The density and formation energy of crystals of space group P-43m

We calculated the density and formation energy of 16 crystals of space group P-43m with AM05 in VASP, and the results are listed below.

| crystal | density (g/cm³) | formation energy (eV/atom) |
|---|---|---|
| Mg3Pd3As4 | 5.5 | −0.281 |
| In7Au4Sn | 10.1 | −0.235 |
| In7CuAu4 | 10.3 | −0.152 |
| Mg3Cu3As4 | 4.8 | −0.122 |
| VCu3Se4 | 5.4 | −0.470 |
| B4Sb3As | 6.0 | 0.313 |
| GeC7 | 4.6 | 0.734 |
| Si3Ge4Sn | 4.4 | 0.063 |
| VCu3S4 | 4.0 | −0.577 |
| Ti4PdPt3Ge4 | 9.5 | −0.817 |
| Zr4PdPt3Ge4 | 9.8 | −0.961 |
| BeCu3Te4 | 6.2 | −0.054 |
| BeCu3S4 | 4.2 | −0.332 |
| SiGe4Sn3 | 5.2 | 0.054 |
| In7Au4Pd | 10.5 | −0.189 |
| Mg3Ni3As4 | 5.0 | −0.278 |

Looking down the density column, the largest value belongs to In7Au4Pd (10.5 g/cm³) and the smallest to VCu3S4 (4.0 g/cm³). We looked for a connection between the density and the formation energy in these data, but there is no clear one. Taking the 3 crystals that contain indium on their own, their density averages 10.3 g/cm³. For the remaining crystals the mean is 5.7 g/cm³.